For 10 crystals that contain molybdenum we calculated the band gaps with mBJ in VASP. The values are set out in the following table. Relaxed structures from PBEsol served as the starting point for these calculations. The mean atomic mass column comes from the formula alone and involves no calculation.

| crystal | structure | band gap (eV) | mean atomic mass (u) |
|---|---|---|---|
| WMo3O12 | P1 | 2.218 | 41.48 |
| NaLiZrMoO6 | R3 | 3.060 | 31.31 |
| NaLiTiMoO6 | R3 | 3.011 | 26.97 |
| Sr3TiMoO8 | R3m | 3.179 | 41.13 |
| NaLiHfMoO6 | R3 | 2.976 | 40.04 |
| HfMoO5 | Pm | 0.913 | 50.63 |
| BaMoS4 | I4_1/a | 1.280 | 60.25 |
| W2MoSi6 | C222 | 0.000 | 70.24 |
| W3MoO12 | P4/mmm | 1.058 | 52.47 |
| Li2ZrMoO6 | R3 | 3.283 | 29.70 |

At the top of the range for band gap is Li2ZrMoO6, with 3.283 eV. At the bottom is W2MoSi6, with 0.000 eV. There is a general tendency for the band gap to be smaller where the mean atomic mass is higher. This does not hold for every pair. Sr3TiMoO8 has the higher mean atomic mass (41.13 u against 26.97 u for NaLiTiMoO6), yet its band gap is larger: 3.179 eV against 3.011 eV. The band gap shows no consistent trend down the group: NaLiTiMoO6 3.011 eV, NaLiZrMoO6 3.060 eV, NaLiHfMoO6 2.976 eV. For the 4 entries that contain lithium, the mean band gap is 3.083 eV. The remaining entries have a mean of 1.441 eV.